This table summarizes bulk modulus and Young's modulus of 8 elemental crystals, as computed at the PBEsol level with GPAW 26.7.0.

| crystal | bulk modulus (GPa) | Young's modulus (GPa) |
|---|---|---|
| Cs (fcc) | 2.07 | 2 |
| Ba (fcc) | 8.63 | 12 |
| Sr (fcc) | 12.71 | 17 |
| S (P3_121) | 12.93 | 19 |
| Ca (fcc) | 18.20 | 22 |
| La (fcc) | 28.55 | 42 |
| Sb (R-3m) | 44.98 | 73 |
| Co (Fd-3m) | 238.80 | 260 |

With 238.80 GPa, the bulk modulus of Co is the highest in the set. At the other end, Cs has 2.07 GPa. Sorting by Young's modulus and sorting by bulk modulus give identical orders, with no exception.